# Mean nearest-neighbour distance and density in a set of crystals of space group P4/mmm that contain fluorine

Below you'll find mean nearest-neighbour distance and density of 6 crystals of space group P4/mmm that contain fluorine, as calculated with LDA in ABINIT 10.8.3.

```
crystal  mean nearest-neighbour distance (Å)  density (g/cm³)
NaBr2F                                2.3866              3.9
BaPbF4                                2.5475              6.7
CsBr2F                                2.4991              4.3
TiOF2                                 1.8715              3.1
LiBr2F                                2.3464              3.8
SrCaF4                                2.3519              4.1
```

For TiOF2 the density is 3.1 g/cm³, the lowest in the set, whereas BaPbF4 reaches 6.7 g/cm³, the highest. Crystals with a larger mean nearest-neighbour distance mostly have a higher density as well, though not in every case. Against the tendency, NaBr2F and SrCaF4 stand the other way round in density: NaBr2F has the larger mean nearest-neighbour distance (2.3866 Å vs. 2.3519 Å), but a density of 3.9 g/cm³, which is lower than 4.1 g/cm³.